## Table of gap between filled and empty levels and maximum atomic spin moment for sulfur-doped crystals

This step of the workflow collects the gap between filled and empty levels and maximum atomic spin moment of 6 sulfur-doped crystals, each calculated with PBE0 using VASP. Before these calculations, the structures had been relaxed with a different method, PBEsol.

| crystal | crystal structure | defect | gap between filled and empty levels (eV) | max. spin moment of an atom (μB) |
|---|---|---|---|---|
| NaCl | rock salt | S-doped, cell of 54 atoms | 2.654 | 0.503 |
| TiSi5N8 | Pm | S-doped, cell of 28 atoms | 0.000 | 0.633 |
| LiI | wurtzite | S-doped, cell of 36 atoms | 2.037 | 0.478 |
| KCl | Immm | S-doped, −1% biaxial strain in the (110) plane, cell of 32 atoms | 2.830 | 0.512 |
| Cs2TiCl6 | Fm-3m | S-doped, cell of 36 atoms | 2.242 | 0.512 |
| CsICl2 | R-3m | S-doped, cell of 32 atoms | 2.215 | 0.484 |

There is no clear connection here between the gap between filled and empty levels and the maximum atomic spin moment.